Listed are 7 crystals that contain scandium. For each, volume per atom, density, formation energy and extinction coefficient at 589 nm were calculated with PBEsol, using GPAW.

```
crystal     structure  volume per atom (Å³)  density (g/cm³)  formation energy (eV/atom)  extinction coefficient at 589 nm
ScTaSn2O6       Fm-3m                  13.2            7.060                       -2.29                               0.2
ScAg2BiS4        P2/m                  20.0            6.213                       -0.72                               2.0
ScAl2Ag3O6       C2/m                  11.8            6.080                       -2.08                               0.0
ScAg2SbS4        P2/m                  19.4            5.462                       -0.70                               2.1
Sc2In2P3F3         C2                  19.9            3.912                       -1.68                               1.3
Sc2CuAgS4         I-4                  21.7            3.727                       -1.15                               0.6
ScCuS2          I-42d                  20.4            3.520                       -1.18                               0.9
```

A higher formation energy mostly goes with a higher extinction coefficient at 589 nm. Sc2CuAgS4 and Sc2In2P3F3 do not follow this tendency. The formation energy of Sc2CuAgS4 is higher (-1.15 eV/atom vs. -1.68 eV/atom), yet its extinction coefficient at 589 nm is lower than that of Sc2In2P3F3 (0.6 vs. 1.3). The highest extinction coefficient at 589 nm in the table is that of ScAg2SbS4 (2.1), the lowest that of ScAl2Ag3O6 (0.0). Calculations like these do not establish that every listed crystal can be made. Some are known only on paper.